### A look at the effective electron mass and volume per atom of crystals of two elements

What follows is a table of effective electron mass and volume per atom for 10 crystals of two elements, all of it calculated with PBEsol in ABINIT.

| crystal | structure | electron mass (mₑ) | volume per atom (Å³) |
|---|---|---|---|
| SnO2 | rutile | 0.18 | 12.254 |
| Na2Se | antifluorite | 0.22 | 26.122 |
| Li3As | P6_3/mmc | 0.28 | 15.687 |
| Na2S | antifluorite | 0.28 | 22.927 |
| BAs | zinc blende | 0.29 | 13.558 |
| Na2O | antifluorite | 0.32 | 14.041 |
| Al2O3 | R-3c | 0.38 | 8.607 |
| BN | zinc blende | 0.38 | 5.869 |
| SiO2 | rutile | 0.43 | 7.819 |
| PtN2 | Pa-3 | 0.71 | 9.207 |

I see a general tendency for the effective electron mass to be smaller when the volume per atom is larger. It is a tendency, not a law. The rule does not hold for Li3As compared with SnO2. Its volume per atom is larger (15.687 Å³ versus 12.254 Å³), but its effective electron mass is larger (0.28 mₑ versus 0.18 mₑ). The largest volume per atom in the table belongs to Na2Se, at 26.122 Å³, and the smallest to BN, at 5.869 Å³.